### Computed values of mean nearest-neighbour distance, density and net spin moment per atom for crystals of space group R-3m

The following values of mean nearest-neighbour distance, density and net spin moment per atom were obtained from LDA calculations in CP2K for 6 crystals of space group R-3m.

```
crystal   mean nearest-neighbour distance (Å)  density (g/cm³)  net moment per atom (μB)
Fe3Pb2                                   2.56           11.993                     1.312
Co3Pb2                                   2.51           12.595                     0.785
NaCrO2                                   2.06            4.586                     0.750
Co3Ge2S2                                 2.22            7.088                     0.055
MnS                                      2.48            4.712                     0.000
FeS                                      2.36            5.712                     0.000
```

Of all crystals listed, Fe3Pb2 has the largest mean nearest-neighbour distance (2.56 Å), while NaCrO2 has the smallest (2.06 Å). As a general tendency, the mean nearest-neighbour distance is larger where the density is higher. The tendency does not hold for every pair. For Co3Ge2S2, the density is higher than for MnS (7.088 g/cm³ and 4.712 g/cm³), but the mean nearest-neighbour distance is smaller (2.22 Å and 2.48 Å). With LDA, volumes are typically a little smaller than measured, and densities correspondingly a little too high.